# Reading a table of films with (100) faces: ionisation energy, band gap and electron affinity

For this exercise we take 8 films with (100) faces and tabulate their ionisation energy, band gap and electron affinity. Every value was calculated with PBE0@PBE, using GPAW 26.7.0. All geometries were taken from earlier relaxations with PBEsol.

| crystal | crystal structure | film | ionisation energy (eV) | band gap (eV) | electron affinity (eV) |
|---|---|---|---|---|---|
| ZnCdF4(100) | Cmmm | 13.9 Å | 10.4 | 5.4 | 5.02 |
| Al2GaP2N(100) | Imm2 | 9.0 Å | 6.1 | 2.3 | 3.74 |
| AgBiSCl2(100) | Cmcm | 6.0 Å | 7.3 | 3.7 | 3.65 |
| Ga5SbAs4(100) | Imm2 | 8.1 Å | 5.5 | 2.1 | 3.39 |
| LiSbBr2F2(100) | Pmn2_1 | 7.8 Å | 7.7 | 4.9 | 2.87 |
| AlBN2(100) | Pmn2_1 | 4.2 Å | 6.5 | 4.2 | 2.24 |
| Cs2S3(100) | Cmc2_1 | 11.4 Å | 5.3 | 3.3 | 2.02 |
| YPO4(100) | – | 10 Å, O at the surface | 9.0 | 7.6 | 1.42 |

Crystals with a higher ionisation energy tend, on the whole, to have a larger band gap as well. This does not hold for every pair. Although the ionisation energy of ZnCdF4(100) (10.4 eV) is higher than that of YPO4(100) (9.0 eV), the band gap of ZnCdF4(100) is smaller: 5.4 eV against 7.6 eV. Looking down the band gap column, the values run from 2.1 eV for Ga5SbAs4(100) up to 7.6 eV for YPO4(100).